The table below lists the density of states near the Fermi level and maximum atomic spin moment of 9 films that contain cobalt, all calculated with r2SCAN in the unnamed plane-wave code. Structural relaxation was done separately, with PBEsol, before any of these values were calculated.

<table>
<tr><th>crystal</th><th>crystal structure</th><th>film</th><th>DOS within 0.2 eV of the Fermi level (states/eV per atom)</th><th>max. spin moment of an atom (μB)</th></tr>
<tr><td>CoRh(10-11)</td><td>R-3m</td><td>4.5 Å</td><td>1.0</td><td>2.13</td></tr>
<tr><td>ThCo2Si2(100)</td><td>I4/mmm</td><td>8.0 Å</td><td>0.5</td><td>0.00</td></tr>
<tr><td>FeCoB(110)</td><td>Fmmm</td><td>5.3 Å</td><td>0.6</td><td>2.85</td></tr>
<tr><td>Fe2CoNi3B3(010)</td><td>–</td><td>8 Å, Co at the surface</td><td>0.5</td><td>2.45</td></tr>
<tr><td>CoCu2Ag(11-20)</td><td>P-6m2</td><td>7.8 Å</td><td>0.5</td><td>2.02</td></tr>
<tr><td>MnCo2WP2(100)</td><td>Pmn2_1</td><td>7.1 Å</td><td>0.7</td><td>3.41</td></tr>
<tr><td>CoPtRh2(001)</td><td>–</td><td>8 Å, Pt at the surface</td><td>1.0</td><td>2.25</td></tr>
<tr><td>La2Co3(110)</td><td>Cmce</td><td>8.5 Å</td><td>0.8</td><td>1.62</td></tr>
<tr><td>CoRuSiGe(100)</td><td>P2_1</td><td>4.6 Å</td><td>0.7</td><td>1.22</td></tr>
</table>

There's no clear trend linking the density of states near the Fermi level to the maximum atomic spin moment among these crystals. MnCo2WP2(100) has the largest maximum atomic spin moment in the table (3.41 μB), and ThCo2Si2(100) has the smallest maximum atomic spin moment (0.00 μB).